# Calculated Young's modulus, volume per atom and Poisson's ratio of crystals of four elements

Calculations with MACE-MPA-0+D3(BJ) in MACE 0.3.16 give the Young's modulus, volume per atom and Poisson's ratio of the 10 crystals of four elements shown in the table.

| crystal | structure | Young's modulus (GPa) | volume per atom (Å³) | Poisson's ratio |
|---|---|---|---|---|
| Hg4TeSO8 | P2 | 31 | 18.79 | 0.3622 |
| Mg2AsPSe6 | R3 | 38 | 24.25 | 0.2624 |
| Sn4TeSeS6 | R3m | 64 | 24.24 | 0.2634 |
| AlGaInAs3 | P3m1 | 73 | 24.59 | 0.3210 |
| Li6AsPO8 | Pm | 105 | 10.15 | 0.2731 |
| Sr2InSbO6 | P4/mmm | 170 | 13.93 | 0.2735 |
| Ca2ZrPbO6 | P4/mmm | 171 | 14.61 | 0.3042 |
| Ti4Co4SbAs3 | P-43m | 215 | 15.09 | 0.3151 |
| La2AlGaO6 | R-3 | 240 | 11.41 | 0.2869 |
| SiGe2SnO8 | Pm | 329 | 9.81 | 0.2546 |

A higher Young's modulus tends to go with a smaller volume per atom. AlGaInAs3 departs from this: its Young's modulus is higher than that of Hg4TeSO8 (73 GPa against 31 GPa), yet its volume per atom is larger (24.59 Å³ against 18.79 Å³).